Computed product of resistivity and mean free path and basal-plane Drude plasma energy of crystals of three elements

This table gives the product of resistivity and mean free path and basal-plane Drude plasma energy of 12 crystals of three elements. The values are results of calculations with PBE+D3(BJ) in VASP 6.6.1. The mean atomic mass in the table was not computed. It is fixed by the chemical formula.

```
crystal          mean atomic mass (u)  resistivity × mean free path (×10⁻¹⁶ Ω m²)  basal-plane Drude plasma energy (eV)
V2TeSe3 (P3m1)                   77.7                                        21.0                                  3.48
ZrNbSe4 (P-3m1)                  83.3                                        23.3                                  3.53
MoSnSe4 (P-6m2)                  88.4                                        46.0                                  2.12
PdTeS (P3m1)                     88.7                                        14.3                                  5.03
ZrTaSe4 (P-3m1)                  98.0                                        22.4                                  3.93
ZrTeSe (P3m1)                    99.3                                        48.0                                  2.68
PtSnSe4 (P-3m1)                 104.9                                        84.7                                  1.56
HfTeS (P3m1)                    112.7                                        55.2                                  2.36
TaWSe4 (P-6m2)                  113.4                                        32.1                                  2.40
Hf2TeSe3 (P3m1)                 120.2                                        65.6                                  2.28
Pt2TeSe3 (P3m1)                 125.8                                        23.5                                  3.63
PtTeSe (P3m1)                   133.9                                        19.8                                  4.20
```

Of all entries, PdTeS has the highest basal-plane Drude plasma energy (5.03 eV). At the other end stands PtSnSe4, with 1.56 eV. An inverse trend is visible. Crystals with a higher basal-plane Drude plasma energy mostly show a smaller product of resistivity and mean free path. Not every pair follows this. HfTeS has a basal-plane Drude plasma energy of 2.36 eV, and MoSnSe4 one of 2.12 eV. The product of resistivity and mean free path of HfTeS is larger, however, at 55.2 ×10⁻¹⁶ Ω m² compared with 46.0 ×10⁻¹⁶ Ω m².